Titanium-doped crystals that contain nitrogen, with calculated substitution energy and maximum gap near the Fermi level

The following values of substitution energy and maximum gap near the Fermi level were obtained by calculation for 7 titanium-doped crystals that contain nitrogen. All calculations used PBEsol as implemented in the unnamed plane-wave code.

| crystal | crystal structure | defect | substitution energy (eV) | max. gap near the Fermi level (eV) |
|---|---|---|---|---|
| Hf3N4 | I-43d | Ti-doped, cell of 28 atoms | 0.9 | 0.81 |
| YSc4InN6 | Cm | Ti-doped, cell of 24 atoms | 0.7 | 0.49 |
| BaHfN2 | P4/nmm | Ti-doped, cell of 32 atoms | 0.2 | 1.00 |
| Y3Al2GaIn2N8 | Cm | Ti-doped, cell of 32 atoms | −0.1 | 0.98 |
| GaN | wurtzite | Ti-doped, cell of 48 atoms | −0.4 | 2.02 |
| ScInN2 | R-3m | Ti-doped, +1.6% biaxial strain in the (0001) plane, cell of 28 atoms | −2.8 | 1.30 |
| Sc2GaInN4 | P2_1/m | Ti-doped, cell of 32 atoms | −3.1 | 1.12 |

In general, the substitution energy is lower where the maximum gap near the Fermi level is larger. An exception is found in Ti-doped GaN and Ti-doped Sc2GaInN4: the maximum gap near the Fermi level of Ti-doped GaN is larger (2.02 eV against 1.12 eV), but its substitution energy of −0.4 eV is higher than the −3.1 eV of Ti-doped Sc2GaInN4. Averaged over the 3 crystals that contain scandium, the substitution energy is −1.7 eV, against 0.1 eV for the remaining crystals.

The defects are neutral, and their energies refer to atoms exchanged with the pure elements.